# Calculated density and Poisson's ratio of crystals that contain sulfur

Below are the density and Poisson's ratio of 8 crystals that contain sulfur. All values were calculated at the Stillinger-Weber level with LAMMPS 22 Jul 2025.

| crystal | density (g/cm³) | Poisson's ratio |
|---|---|---|
| ZnCd3Te3S (Amm2) | 5.7 | 0.307 |
| Cd2Hg3Se2S3 (R3m) | 6.9 | 0.299 |
| Cd8TeSe4S3 (R3m) | 5.5 | 0.253 |
| Cd3TeSeS (Cm) | 5.6 | 0.265 |
| Zn8Te5Se2S (Pm) | 5.4 | 0.325 |
| ZnCd2TeSeS (Pmn2_1) | 5.4 | 0.283 |
| ZnHg3Te2S2 (Cm) | 7.4 | 0.353 |
| Zn6TeSe3S2 (P3m1) | 4.9 | 0.322 |

Cd8TeSe4S3 shows the lowest Poisson's ratio (0.253), and ZnHg3Te2S2 the highest (0.353). Comparing the density with the Poisson's ratio across the table, no consistent relation emerges. Cd8TeSe4S3 and Zn8Te5Se2S have nearly the same density (5.5 g/cm³ and 5.4 g/cm³), but clearly different Poisson's ratios (0.253 and 0.325).